### Table of calculated volume per atom and density for crystals that contain gallium

Calculations with PET-MAD-S 1.6, carried out in UPET, provided the volume per atom and density of the 12 crystals that contain gallium given in the table. Unlike the other columns, the mean atomic mass is not obtained from the calculations but from the formula of each crystal.

| crystal | structure | mean atomic mass (u) | volume per atom (Å³) | density (g/cm³) |
|---|---|---|---|---|
| Sc5GaN6 | P2/m | 31.5 | 11.00 | 4.76 |
| Sc2GaBN4 | P1 | 28.3 | 11.92 | 3.94 |
| Y2ScGaN4 | R3m | 43.6 | 12.46 | 5.81 |
| GaInN2 | Pmc2_1 | 53.1 | 13.33 | 6.62 |
| AlGa2In3AsN5 | P3m1 | 54.7 | 14.97 | 6.06 |
| AlGa2SbN2 | I-4m2 | 52.7 | 15.88 | 5.51 |
| Nb12Al2GaSn | Fm-3 | 84.8 | 17.82 | 7.90 |
| GaAlP2 | Cm | 39.7 | 20.39 | 3.23 |
| Ga4InAs3P2 | R3m | 68.0 | 22.87 | 4.94 |
| Al2Ga3InAs4P2 | Pm | 61.6 | 22.88 | 4.47 |
| Al6GaSb2As5 | R3m | 60.7 | 24.71 | 4.08 |
| Ga3Sb2P | Imm2 | 80.6 | 25.69 | 5.21 |

The volume per atom is largest for Ga3Sb2P (25.69 Å³) and smallest for Sc5GaN6 (11.00 Å³). The mean atomic masses and volumes per atom in the table are broadly correlated: crystals with a higher mean atomic mass mostly show a larger volume per atom.

An exception to this trend is Nb12Al2GaSn: its mean atomic mass is higher than that of Al6GaSb2As5 (84.8 u vs 60.7 u), yet its volume per atom is smaller (17.82 Å³ vs 24.71 Å³). Among the crystals in the table, 6 contain nitrogen. Their mean volume per atom is 13.26 Å³, while that of the others is 22.39 Å³.